Overview of degree of spin polarisation near the Fermi level, density of states near the Fermi level and maximum atomic spin moment for crystals of three elements

I've put the degree of spin polarisation near the Fermi level, density of states near the Fermi level and maximum atomic spin moment of 6 crystals of three elements into the table below. The figures come from revPBE calculations run in PySCF. For the geometries, I used structures that had been relaxed with PBEsol beforehand.

| crystal | structure | degree of spin polarisation (%) | DOS within 0.2 eV of the Fermi level (states/eV per atom) | max. spin moment of an atom (μB) |
|---|---|---|---|---|
| TbZn2Ga | Heusler | 63.94 | 1.28 | 6.50 |
| HfCoSi | half-Heusler | 27.96 | 1.34 | 0.45 |
| GdNi3B | Pm-3m | 8.87 | 0.94 | 7.03 |
| MnMo3P4 | P-6m2 | 8.76 | 0.48 | 0.98 |
| GdPd3B | Pm-3m | 2.62 | 0.69 | 7.06 |
| GdRh3B | Pm-3m | 1.38 | 0.68 | 7.04 |

If you compare two crystals, the one with the higher density of states near the Fermi level usually has the higher degree of spin polarisation near the Fermi level as well. HfCoSi has a higher density of states near the Fermi level than TbZn2Ga (1.34 states/eV per atom against 1.28 states/eV per atom), but its degree of spin polarisation near the Fermi level, 27.96 %, is lower than that of TbZn2Ga, 63.94 %. The mean degree of spin polarisation near the Fermi level is 4.29 % for the 3 crystals that contain boron and 33.55 % for all the others. TbZn2Ga has the highest degree of spin polarisation near the Fermi level in the table, at 63.94 %, and GdRh3B the lowest, at 1.38 %.